This table covers 11 iodine-doped crystals. Its columns show the distance to the site's neighbours and substitution energy. Each value is the result of a calculation with PBEsol, done in the unnamed code.

| crystal | crystal structure | defect | mean distance to neighbours (Å) | substitution energy (eV) |
|---|---|---|---|---|
| K2BrClO6 | R3m | I-doped, cell of 40 atoms | 1.8270 | -1.157 |
| CdSe | rock salt | I-doped, cell of 32 atoms | 2.9895 | -0.239 |
| TiPtTeSe3 | – | I-doped, sheet, cell of 36 atoms | 3.0258 | -0.216 |
| Sb4Te3S3 | – | I-doped, sheet, cell of 20 atoms | 3.2221 | 0.255 |
| SnPb4Se5 | R-3m | I-doped, cell of 40 atoms | 3.2594 | 0.327 |
| Cd7HgTe2Se6 | Amm2 | I-doped, cell of 32 atoms | 3.0019 | 0.578 |
| PtGeSe2S2 | – | I-doped, sheet, cell of 36 atoms | 2.8171 | 0.624 |
| Cd5Te2SeS2 | R3m | I-doped, cell of 30 atoms | 3.0305 | 0.689 |
| MnSe | Immm | I-doped, +2% biaxial strain in the (11-20) plane, cell of 36 atoms | 2.9371 | 0.815 |
| Ac2BrClO2 | P4mm | I-doped, cell of 24 atoms | 3.7021 | 1.209 |
| NaCrS2 | R-3m | I-doped, cell of 28 atoms | 2.7734 | 1.717 |

In this set, the substitution energy does not track the distance to the site's neighbours. The two seem unrelated. I-doped NaCrS2 has the highest substitution energy in the table, at 1.717 eV. I-doped K2BrClO6 has the lowest, at -1.157 eV. Each defect is neutral. Its energy is given for atoms exchanged with the pure elements.